Below are the density, lattice parameter b and volume per atom of 6 crystals of space group Fmmm that contain boron. The values come from PBEsol calculations done in the unnamed plane-wave code, not from measurement. Keep in mind that the mean atomic mass comes from the formula alone, not from the calculations.

| crystal | density (g/cm³) | b (Å) | volume per atom (Å³) | mean atomic mass (u) |
|---|---|---|---|---|
| Ca2LiMg2B3N6 | 2.68 | 9.06 | 11.177 | 18.0 |
| NbMnB | 7.92 | 7.42 | 11.091 | 52.9 |
| TiMnB | 6.29 | 7.13 | 10.002 | 37.9 |
| VMnB | 6.92 | 7.12 | 9.334 | 38.9 |
| MgAl3B8 | 3.09 | 10.44 | 8.596 | 16.0 |
| FeCoB | 8.16 | 6.94 | 8.518 | 41.9 |

At the top of the range in lattice parameter b sits MgAl3B8 with 10.44 Å, and at the bottom FeCoB with 6.94 Å. As a rule, the density tends to be lower where the lattice parameter b is larger. Compare NbMnB and TiMnB: NbMnB has a larger lattice parameter b, 7.42 Å against 7.13 Å, and still its density of 7.92 g/cm³ is higher than the 6.29 g/cm³ of TiMnB.